## Elastic constant C11, elastic constant C33 and formation energy in a set of crystals that contain nitrogen

This table covers elastic constant C11, elastic constant C33 and formation energy for 7 crystals that contain nitrogen. The numbers come from calculations. They were run in VASP with PBE.

```
crystal,structure,C11 (GPa),C33 (GPa),formation energy (eV/atom)
TaN,I4_1md,730.6,660.69,-1.119
ZrMoN2,P-3m1,444.0,657.26,-0.841
Nb2CN,P4/mmm,525.9,642.77,-0.821
ScAl2GaN4,P4mm,457.7,350.68,-1.008
HgSiAsN,P3m1,124.4,185.55,0.224
Li2PbPN,P4/mmm,125.7,131.68,0.000
SrAgN,P4_2/mmc,170.6,90.31,-0.235
```

Compare the elastic constant C11 with the formation energy. Crystals with a higher elastic constant C11 mostly have a lower formation energy. This is a tendency, not a rule. Not every pair fits. Nb2CN has the higher elastic constant C11, 525.9 GPa compared with 444.0 GPa for ZrMoN2. Its formation energy, −0.821 eV/atom, is higher than the −0.841 eV/atom of ZrMoN2.